# A table of work function and density of states near the Fermi level for films with (001) faces

For 13 films with (001) faces, the work function and density of states near the Fermi level were computed with PBE. The program used was GPAW 26.7.0. The table summarises the results. These calculations start from crystal structures that had been relaxed with PBEsol.

| crystal | crystal structure | film | work function (eV) | DOS within 0.2 eV of the Fermi level (states/eV per atom) |
|---|---|---|---|---|
| RuWMo(001) | – | 13 Å, Ru at the surface | 4.59 | 1.16 |
| MoAs(001) | Pnma | 6.4 Å | 4.62 | 0.98 |
| MgAl2Cu(001) | Cmcm | 3.5 Å | 4.07 | 0.78 |
| ScSe(001) | rock salt | 13.5 Å | 3.11 | 0.59 |
| ScS(001) | rock salt | 12.9 Å | 2.82 | 0.52 |
| PtS2(001) | Pnnm | 9.2 Å | 4.95 | 0.51 |
| Ti3Nb2N5(001) | Immm | 7.6 Å | 3.44 | 0.49 |
| NbWMoSi6(001) | – | 10 Å, Nb at the surface | 4.66 | 0.45 |
| NiSi(001) | – | 8 Å, Ni at the surface | 4.39 | 0.43 |
| GaIn2(001) | I4/mmm | 12.6 Å | 4.08 | 0.40 |
| Cu4BiAs3S4(001) | – | 11 Å, Bi at the surface | 4.23 | 0.38 |
| FeF2(001) | rutile | 7.1 Å | 3.27 | 0.35 |
| ScBi(001) | rock salt | 9.0 Å | 3.99 | 0.21 |

The work function does not follow the density of states near the Fermi level in any clear way here. It is useful to divide the table into two groups. For the 3 crystals that contain scandium, the mean work function is 3.31 eV. For the other crystals it is 4.23 eV.